Using SevenNet, the maximum shift of a host atom, defect formation energy and outward shift of the neighbours of the 20 oxygen vacancies collected in this table were computed with SevenNet-l3i5+D3(BJ).

| crystal | crystal structure | defect | max. shift of a host atom (Å) | defect formation energy (eV) | mean outward shift of neighbours (Å) |
|---|---|---|---|---|---|
| Mg3ZnO4 | Pm-3m | O vacancy (next to 6 Mg), cell of 31 atoms | 0.0 | 7.57 | 0.0 |
| LiMg6GaO8 | P4/mmm | O vacancy (next to 6 Mg), cell of 31 atoms | 0.0 | 7.37 | 0.0 |
| ZrHf2TiO8 | P-42m | O vacancy (4-fold site), cell of 23 atoms | 0.1 | 6.04 | -0.1 |
| ZrO2 | CdI2 type | O vacancy, cell of 26 atoms | 0.2 | 6.38 | 0.2 |
| SrCaAu4O8 | I-4 | O vacancy (site 2 of 2), cell of 27 atoms | 0.2 | 1.73 | -0.1 |
| MgZnO2 | Cmmm | O vacancy (site 1 of 2), cell of 31 atoms | 0.2 | 5.19 | -0.2 |
| Ba2TaAlO6 | P4/mmm | O vacancy (next to 1 Al and 1 Ta), cell of 39 atoms | 0.2 | 5.48 | 0.2 |
| Th2CeO6 | Immm | O vacancy (next to 2 Ce and 2 Th), cell of 35 atoms | 0.2 | 4.19 | 0.2 |
| MgZn2O3 | P3m1 | O vacancy (site 5 of 6), cell of 35 atoms | 0.3 | 4.58 | -0.2 |
| SiGeN2O | Cm | O vacancy (next to 2 Si), cell of 29 atoms | 0.3 | 6.07 | -0.3 |
| Zr3GeO8 | I-42m | O vacancy (4-fold site), cell of 23 atoms | 0.3 | 3.85 | -0.3 |
| HfSiO4 | Cmmm | O vacancy (next to 2 Si), cell of 23 atoms | 0.4 | 5.40 | 0.3 |
| SiGeO4 | P-42_1m | O vacancy (next to 1 Ge and 2 Si), cell of 23 atoms | 0.4 | 5.02 | 0.0 |
| AlInO3 | R3c | O vacancy, cell of 39 atoms | 0.5 | 5.40 | 0.0 |
| GeSnO4 | P2/c | O vacancy (next to 2 Ge and 1 Sn), cell of 23 atoms | 0.5 | 3.85 | 0.0 |
| LaAs3O9 | C222_1 | O vacancy (site 1 of 5), cell of 25 atoms | 0.7 | 2.71 | -0.3 |
| Mg2ZnCdO4 | P4/mmm | O vacancy (next to 2 Cd and 4 Mg), cell of 31 atoms | 0.7 | 4.20 | -0.1 |
| Bi2SeO5 | Aem2 | O vacancy (site 1 of 6), cell of 31 atoms | 1.0 | 2.35 | -0.2 |
| CsPH2O4 | P2_1/m | O vacancy (site 1 of 3), cell of 31 atoms | 1.0 | 3.38 | -1.0 |
| GePbO4 | Cmmm | O vacancy (4-fold site), cell of 23 atoms | 1.8 | 1.19 | -0.2 |

There is a general tendency for the defect formation energy to be lower where the maximum shift of a host atom is larger. An exception is the O vacancy in AlInO3: its maximum shift of a host atom (0.5 Å) is larger than that of the O vacancy in SrCaAu4O8 (0.2 Å), yet its defect formation energy, 5.40 eV, is higher than that of the O vacancy in SrCaAu4O8 (1.73 eV). A further counterexample is given by the O vacancy in HfSiO4 relative to the O vacancy in Th2CeO6. Here the larger maximum shift of a host atom belongs to the O vacancy in HfSiO4 (0.4 Å vs. 0.2 Å), and yet the O vacancy in HfSiO4 has a higher defect formation energy, 5.40 eV as opposed to 4.19 eV. At the upper end of the range of defect formation energy lies the O vacancy in Mg3ZnO4 with 7.57 eV, and at the lower end the O vacancy in GePbO4 with 1.19 eV.